Using UPET 0.3.1 and the PET-MAD-S 1.6 method, we computed the change in volume per atom, substitution energy and distance to the site's neighbours for 11 zinc-doped crystals, and the table gathers them in one place.

```
crystal     crystal structure                      defect  change in volume (%)  substitution energy (eV)  mean distance to neighbours (Å)
Ga5Pd                  I4/mcm  Zn-doped, cell of 24 atoms                -0.781                    -0.183                            2.503
Li2AlAg                 F-43m  Zn-doped, cell of 32 atoms                -0.303                     0.028                            2.706
Li4In2CdPd                R3m  Zn-doped, cell of 32 atoms                -1.648                     0.050                            2.996
GaIn                CsCl type  Zn-doped, cell of 32 atoms                -0.541                     0.070                            3.012
CaHgBi           half-Heusler  Zn-doped, cell of 24 atoms                -1.003                     0.102                            3.020
GaAs                NiAs type  Zn-doped, cell of 36 atoms                -0.191                     0.188                            2.656
Hf2GaSb3                P-4m2  Zn-doped, cell of 24 atoms                -0.025                     0.288                            2.887
AlGa2Sb2As               P2_1  Zn-doped, cell of 24 atoms                -0.373                     0.360                            2.589
ZrAl2Ga                I4/mmm  Zn-doped, cell of 36 atoms                -0.088                     0.581                            2.921
AlCuGe2P4                 I-4  Zn-doped, cell of 32 atoms                -0.295                     0.649                            2.358
MgHf2IN3               P4/mmm  Zn-doped, cell of 28 atoms                -0.014                     2.207                            2.240
```

No crystal here exceeds Zn-doped MgHf2IN3 in substitution energy, which reaches 2.207 eV, and none falls below Zn-doped Ga5Pd, at -0.183 eV. Crystals with a higher substitution energy tend to have a larger change in volume per atom as well. The tendency does not hold everywhere. Compared with Zn-doped Li2AlAg, Zn-doped CaHgBi has a higher substitution energy (0.102 eV against 0.028 eV) but a smaller change in volume per atom (-1.003 % against -0.303 %). The tendency does not hold for Zn-doped AlCuGe2P4 and Zn-doped Hf2GaSb3 either. Here Zn-doped AlCuGe2P4 is the crystal with the higher substitution energy, 0.649 eV as opposed to 0.288 eV, while its change in volume per atom (-0.295 %) is smaller than that of Zn-doped Hf2GaSb3 (-0.025 %). The defects are neutral, and the energies listed assume that atoms are exchanged with the pure elements.